# Table of density of states near the Fermi level, maximum shift of a host atom, defect formation energy and outward shift of the neighbours for point defects in crystals that contain indium

None of the numbers below were measured. The density of states near the Fermi level, maximum shift of a host atom, defect formation energy and outward shift of the neighbours of these 10 point defects in crystals that contain indium were calculated with r2SCAN in the unnamed plane-wave code.

```
crystal      crystal structure                                             defect  DOS within 0.4 eV of the Fermi level (states/eV per atom)  max. shift of a host atom (Å)  defect formation energy (eV)  mean outward shift of neighbours (Å)
Ca2In8Ag                P4/mmm                       Ag vacancy, cell of 43 atoms                                                        0.4                            0.2                           0.3                                  −0.2
Al3In                   I4/mmm         Al vacancy (site 1 of 2), cell of 35 atoms                                                        0.4                            0.2                           0.2                                   0.0
La2InNi2                P4/mbm                Ni-on-In antisite, cell of 30 atoms                                                        0.7                            0.2                           1.6                                  −0.1
Sc6In2O                  Fm-3m                       Sc vacancy, cell of 35 atoms                                                        1.0                            0.1                           1.1                                   0.1
RbIn2Au4                I4/mcm                Au-on-In antisite, cell of 28 atoms                                                        0.3                            0.1                           0.7                                   0.0
GaInP2                    R-3m                 Ga-on-P antisite, cell of 28 atoms                                                        0.3                            0.4                          −0.1                                   0.2
Ga4In2Sb3P3               Pmm2  Ga-on-Sb antisite (site 2 of 2), cell of 24 atoms                                                        0.2                            0.2                           1.0                                  −0.2
Ac3In                 P6_3/mmc                       In vacancy, cell of 23 atoms                                                        1.2                            0.1                           2.0                                   0.1
Mg2AlIn                   P2/m                       Al vacancy, cell of 31 atoms                                                        0.4                            0.1                           0.4                                   0.0
Nb15In                   Pm-3m         Nb vacancy (site 4 of 4), cell of 31 atoms                                                        1.1                            0.2                           2.8                                   0.0
```

No crystal in the table exceeds the defect formation energy of the Nb vacancy in Nb15In, at 2.8 eV, and none falls below that of the Ga-on-P antisite in GaInP2, at −0.1 eV. Look down the table and a trend appears: crystals whose density of states near the Fermi level is higher usually have a defect formation energy that is higher. Compare the Al vacancy in Al3In with the Ga-on-Sb antisite in Ga4In2Sb3P3. The Al vacancy in Al3In has a higher density of states near the Fermi level, 0.4 states/eV per atom against 0.2 states/eV per atom, and still its defect formation energy, at 0.2 eV, is lower than that of the Ga-on-Sb antisite in Ga4In2Sb3P3, at 1.0 eV. The same thing happens with the Ag vacancy in Ca2In8Ag and the Au-on-In antisite in RbIn2Au4. With 0.4 states/eV per atom, the Ag vacancy in Ca2In8Ag has the higher density of states near the Fermi level of the two (the Au-on-In antisite in RbIn2Au4 has 0.3 states/eV per atom), and still its defect formation energy is lower, at 0.3 eV against 0.7 eV for the Au-on-In antisite in RbIn2Au4. The defects here are neutral, and their energies refer to atoms exchanged with the pure elements.